For 6 crystals that contain scandium we calculated the volume per atom, density and band gap with PBE, using CP2K, and collected the results in the table below. Unlike the other columns, the mean atomic mass does not come from the calculations but from the formula of each crystal.

| crystal | volume per atom (Å³) | density (g/cm³) | mean atomic mass (u) | band gap (eV) |
|---|---|---|---|---|
| Sc2AlInN4 (Pmm2) | 11.3 | 5.3 | 36.0 | 1.3 |
| Sc2GaN3 (P-3m1) | 10.9 | 5.1 | 33.6 | 0.8 |
| Sc3AlInN5 (Imm2) | 11.3 | 5.1 | 34.7 | 1.1 |
| Sc2GeSe3S (Imm2) | 23.4 | 4.4 | 61.6 | 0.5 |
| ScN (NiAs type) | 11.9 | 4.1 | 29.5 | 0.0 |
| Ba6MgSc (P-6m2) | 49.7 | 3.7 | 111.7 | 0.0 |

Across the table, a larger volume per atom tends to go with a lower density. Compare Sc2AlInN4 with Sc2GaN3. Although Sc2AlInN4 has the larger volume per atom (11.3 Å³, against 10.9 Å³), its density of 5.3 g/cm³ is higher than the 5.1 g/cm³ of Sc2GaN3. With a mean atomic mass of 36.0 u against 33.6 u, Sc2AlInN4 is denser than Sc2GaN3 even though each of its atoms occupies more volume. Ba6MgSc has the largest volume per atom in the table, at 49.7 Å³. The smallest volume per atom belongs to Sc2GaN3, at 10.9 Å³.

Volumes calculated with PBE tend to be a little larger than measured, which makes the densities slightly too low. Whether all of these crystals can be made is not something these calculations show. A few of them exist only on paper.